### Crystals that contain indium: calculated band gaps

The values below are band gaps of 8 crystals that contain indium, computed with MS2 as implemented in VASP. These calculations start from structures relaxed with another method, r2SCAN. Values of mean atomic mass follow from each formula and are not outputs of the calculations.

```
crystal              mean atomic mass (u)  band gap (eV)
AlGaIn6Sb6P2 (Imm2)                    99           0.00
InNi2Au (F-43m)                       107           0.00
Ba3Al2In2 (Immm)                       99           0.00
In2SbAs (P3m1)                        107           0.00
In4As3P (P-43m)                        89           0.20
InAgSe2 (I-42d)                        95           0.24
AlGa2In2As5 (R3m)                      77           0.27
In2BAsP2 (I-4m2)                       63           0.37
```

In this table, the band gap tends to fall as the mean atomic mass rises. InAgSe2 has a higher mean atomic mass than In4As3P (95 u against 89 u), yet its band gap is larger: 0.24 eV against 0.20 eV.